Calculations with CP2K at the PBEsol level furnish the effective hole mass, effective electron mass and formation energy of the 10 crystals of space group R3m collected in the following table.

```json
[
  {"crystal": "Al5SbAs4", "hole mass (mₑ)": 0.3, "electron mass (mₑ)": 0.097, "formation energy (eV/atom)": -0.337},
  {"crystal": "Al8Sb4As3P", "hole mass (mₑ)": 0.2, "electron mass (mₑ)": 0.117, "formation energy (eV/atom)": -0.237},
  {"crystal": "Zn5Se2S3", "hole mass (mₑ)": 0.3, "electron mass (mₑ)": 0.128, "formation energy (eV/atom)": -0.775},
  {"crystal": "Cd2Pb3SeS4", "hole mass (mₑ)": 0.4, "electron mass (mₑ)": 0.159, "formation energy (eV/atom)": -0.573},
  {"crystal": "AlInCdO4", "hole mass (mₑ)": 2.5, "electron mass (mₑ)": 0.211, "formation energy (eV/atom)": -1.914},
  {"crystal": "Al4InP5", "hole mass (mₑ)": 0.4, "electron mass (mₑ)": 0.329, "formation energy (eV/atom)": -0.506},
  {"crystal": "KSiAsO", "hole mass (mₑ)": 1.0, "electron mass (mₑ)": 0.332, "formation energy (eV/atom)": -0.513},
  {"crystal": "BaSrHf2O6", "hole mass (mₑ)": 1.1, "electron mass (mₑ)": 0.443, "formation energy (eV/atom)": -3.525},
  {"crystal": "BaSrZr2O6", "hole mass (mₑ)": 1.2, "electron mass (mₑ)": 0.477, "formation energy (eV/atom)": -3.367},
  {"crystal": "LiSbS2", "hole mass (mₑ)": 0.3, "electron mass (mₑ)": 0.727, "formation energy (eV/atom)": -0.552}
]
```

No crystal in the table exceeds Al8Sb4As3P in formation energy (-0.237 eV/atom), and none falls below BaSrHf2O6 (-3.525 eV/atom). The formation energy and the effective hole mass broadly move in opposite directions: where the one is higher, the other is usually smaller.

The tendency does not hold for KSiAsO and Zn5Se2S3. Although the formation energy of KSiAsO is higher (-0.513 eV/atom as against -0.775 eV/atom), its effective hole mass of 1.0 mₑ is larger than the 0.3 mₑ of Zn5Se2S3. A mean formation energy of -2.330 eV/atom is found for the 4 crystals that contain oxygen, and one of -0.497 eV/atom for the remaining crystals.